### Maximum shift of a host atom, defect formation energy and outward shift of the neighbours of point defects in crystals that contain nickel

The maximum shift of a host atom, defect formation energy and outward shift of the neighbours of 9 point defects in crystals that contain nickel were computed at the LDA level with VASP. The table below collects the results.

| crystal | crystal structure | defect | max. shift of a host atom (Å) | defect formation energy (eV) | mean outward shift of neighbours (Å) |
|---|---|---|---|---|---|
| TiNiSi2 | P4/mmm | Si-on-Ni antisite, cell of 32 atoms | 0.196 | 0.990 | 0.05 |
| CoNiSi4 | R-3m | Co-on-Si antisite (10-fold site), cell of 24 atoms | 0.050 | 1.291 | -0.02 |
| TiNi5 | F-43m | Ni vacancy (6-fold site), cell of 23 atoms | 0.179 | 1.476 | -0.14 |
| FeNi3 | Cu3Au type | Fe vacancy, cell of 31 atoms | 0.020 | 1.660 | -0.02 |
| NiRu | R-3m | Ru vacancy, cell of 31 atoms | 0.070 | 1.673 | -0.04 |
| TiCoNi2Si2 | Pmc2_1 | Co vacancy, cell of 23 atoms | 0.107 | 1.681 | 0.00 |
| CoNi3Si8 | Pmmm | Si vacancy (next to 1 Co and 3 Ni), cell of 23 atoms | 0.061 | 1.734 | 0.03 |
| ZrHfNi2Sn2 | R3m | Ni vacancy (next to 1 Hf, 4 Sn and 3 Zr), cell of 23 atoms | 0.090 | 2.261 | -0.04 |
| Co3NiSi8 | Pm-3m | Si vacancy, cell of 23 atoms | 0.017 | 2.748 | 0.01 |

The outward shift of the neighbours showed no clear dependence on maximum shift of a host atom across the table. The Si-on-Ni antisite in TiNiSi2 had the largest outward shift of the neighbours in the table (0.05 Å), and the Ni vacancy in TiNi5 had the smallest outward shift of the neighbours (-0.14 Å). Averaged over the 5 crystals that contain silicon, the outward shift of the neighbours was 0.01 Å. For the remaining crystals the mean was -0.06 Å.